### Calculated outward shift of the neighbours, defect formation energy and maximum shift of a host atom of point defects in crystals that contain aluminium

Calculated outward shift of the neighbours, defect formation energy and maximum shift of a host atom for 8 point defects in crystals that contain aluminium are given in the table. The calculations used r2SCAN as implemented in VASP.

| crystal | crystal structure | defect | mean outward shift of neighbours (Å) | defect formation energy (eV) | max. shift of a host atom (Å) |
|---|---|---|---|---|---|
| Al6SbAs5 | P3m1 | As-on-Al antisite (site 4 of 6), cell of 48 atoms | 0.1 | 2.556 | 0.1 |
| TiAlRu2 | Heusler | Al-on-Ru antisite, cell of 32 atoms | 0.1 | −0.158 | 0.1 |
| Al7Sb6As | R3m | Al vacancy (site 2 of 7), cell of 41 atoms | 0.1 | 3.534 | 0.3 |
| AlPt | P2_13 | Al vacancy, cell of 31 atoms | 0.0 | 0.965 | 0.1 |
| TiTaAl12Mo2 | I4/mmm | Ta-on-Mo antisite, cell of 32 atoms | 0.0 | −0.225 | 0.0 |
| Al2Pd3 | I4/mmm | Al vacancy, cell of 24 atoms | 0.0 | 2.324 | 0.1 |
| Al2Ru | Fddd | Al vacancy, cell of 23 atoms | −0.1 | 3.593 | 0.2 |
| Al2GaSb2As | Imm2 | Sb vacancy, cell of 29 atoms | −0.2 | 3.519 | 0.7 |

There is a general tendency for the maximum shift of a host atom to be larger in crystals whose defect formation energy is higher, with some departures. One departure from the trend: the Al vacancy in Al2Ru has a higher defect formation energy than the Sb vacancy in Al2GaSb2As (3.593 eV versus 3.519 eV), while its maximum shift of a host atom is smaller (0.2 Å versus 0.7 Å).

All defects considered are neutral. Their energies are given for atoms exchanged with the pure elements.